A table of computed elastic constant C11 and Poisson's ratio for crystals that contain cadmium

We report the elastic constant C11 and Poisson's ratio of 16 crystals that contain cadmium. All values were computed with MACE-MPA-0+D3(BJ) in MACE 0.3.16.

| crystal | C11 (GPa) | Poisson's ratio |
|---|---|---|
| Cd2PbI6 (R3m) | 31.6 | 0.27 |
| CdTe (wurtzite) | 52.6 | 0.38 |
| CdHgTeSe (P3m1) | 59.6 | 0.37 |
| Zn2Cd2Te3Se (R3m) | 68.8 | 0.35 |
| CdS (wurtzite) | 71.0 | 0.40 |
| CdHg4S5 (I-4m2) | 80.1 | 0.39 |
| Zn2Cd4SeS5 (P3m1) | 82.3 | 0.38 |
| Cd3H4O5 (P-3m1) | 99.6 | 0.34 |
| Zn3CdO4 (R3m) | 170.1 | 0.38 |
| Mg3Zn2CdO6 (P3m1) | 174.3 | 0.36 |
| MgZn3CdO5 (R3m) | 176.9 | 0.37 |
| Ce2CdSnO6 (R3) | 179.1 | 0.34 |
| ScInCdO4 (R3m) | 199.8 | 0.39 |
| La2MnCdO6 (R-3) | 224.5 | 0.42 |
| ZnCdSn2O6 (R3) | 264.0 | 0.36 |
| HfCd2GeO6 (R3) | 326.7 | 0.29 |

The Poisson's ratio and the elastic constant C11 show no clear relation in this table.